Here are electron affinity and ionisation energy for 8 films with (10-10) faces. Every value was calculated with PBE+D3(BJ), using SIESTA 5.4.2. The crystal structures had been relaxed with PBEsol before these calculations.

| crystal | crystal structure | film | electron affinity (eV) | ionisation energy (eV) |
|---|---|---|---|---|
| CdO(10-10) | wurtzite | 9.4 Å | 5.1 | 5.59 |
| GaInO3(10-10) | P6_3/mmc | 11.5 Å | 4.8 | 5.87 |
| CdSe(10-10) | wurtzite | 14.9 Å | 4.5 | 5.73 |
| AlInCu2O4(10-10) | P-3m1 | 13.3 Å | 4.4 | 4.86 |
| AlP(10-10) | wurtzite | 13.4 Å | 3.8 | 5.57 |
| In6SbAs2P3(10-10) | P31m | 12.8 Å | 3.8 | 4.82 |
| GaSb(10-10) | wurtzite | 14.9 Å | 3.8 | 4.30 |
| ZnTe(10-10) | wurtzite | 7.4 Å | 3.0 | 5.12 |

By and large, the ionisation energy is higher for crystals whose electron affinity is larger. Not every crystal follows the trend. For AlInCu2O4(10-10) the electron affinity is 4.4 eV, larger than the 3.8 eV of AlP(10-10), and still its ionisation energy (4.86 eV) is lower than that of AlP(10-10) (5.57 eV).